**Mean nearest-neighbour distance and density of states near the Fermi level in crystals that contain tellurium**

The table lists the calculated mean nearest-neighbour distance and density of states near the Fermi level of 9 crystals that contain tellurium, obtained with rSCAN in VASP 6.6.1.

| crystal | structure | mean nearest-neighbour distance (Å) | DOS within 0.2 eV of the Fermi level (states/eV per atom) |
|---|---|---|---|
| Cd2TeSe | Amm2 | 2.75 | 0.10 |
| CdPbTeS | P4/mmm | 2.91 | 0.11 |
| HgPbTe2 | R-3m | 3.13 | 0.31 |
| Ga2TeS | P4/mmm | 2.79 | 0.33 |
| CdTe | rock salt | 3.05 | 0.35 |
| PdTe2 | CdI2 type | 2.72 | 0.46 |
| Sc2GeTe2Se2 | R-3m | 2.67 | 0.73 |
| PdTe | zinc blende | 2.60 | 0.80 |
| PdTe | wurtzite | 2.60 | 0.82 |

- Cd2TeSe has the lowest density of states near the Fermi level (0.10 states/eV per atom), and PdTe (wurtzite) the highest (0.82 states/eV per atom).
- The density of states near the Fermi level broadly runs against the mean nearest-neighbour distance: crystals whose mean nearest-neighbour distance is larger mostly have a lower density of states near the Fermi level.
- The tendency does not hold for CdTe and Cd2TeSe: the mean nearest-neighbour distance of CdTe is larger (3.05 Å against 2.75 Å), while its density of states near the Fermi level is higher (0.35 states/eV per atom against 0.10 states/eV per atom).
- Averaged over the 3 crystals that contain cadmium, the density of states near the Fermi level is 0.19 states/eV per atom, compared with 0.57 states/eV per atom for the rest.